UPET 0.3.1 calculations at the PET-MAD-S 1.6+D3(BJ) level gave the lattice thermal conductivity at 300 K, bulk modulus and lattice parameter a of 8 crystals with the zinc-blende structure shown in the table.

```
crystal	lattice thermal conductivity at 300 K (W/(m K))	bulk modulus (GPa)	a (Å)
CdTe	5	39.8	6.5115
AlSb	43	52.2	6.1524
CdSe	9	50.4	6.0997
InP	71	66.5	5.8753
AlAs	91	70.2	5.6533
AlP	121	82.1	5.4503
ZnO	64	150.0	4.5368
SiC	491	207.7	4.3426
```

Of all crystals in the table, SiC has the highest lattice thermal conductivity at 300 K, at 491 W/(m K). CdTe has the lowest, at 5 W/(m K). A higher bulk modulus usually goes together with a higher lattice thermal conductivity at 300 K in this table.

This does not hold for ZnO and AlAs: ZnO has the higher bulk modulus of the two, 150.0 GPa compared with 70.2 GPa, while its lattice thermal conductivity at 300 K of 64 W/(m K) is lower than the 91 W/(m K) of AlAs. The lattice thermal conductivity at 300 K decreases steadily along AlP 121 W/(m K), AlAs 91 W/(m K), AlSb 43 W/(m K), in which a single element is replaced by the heavier members of its group.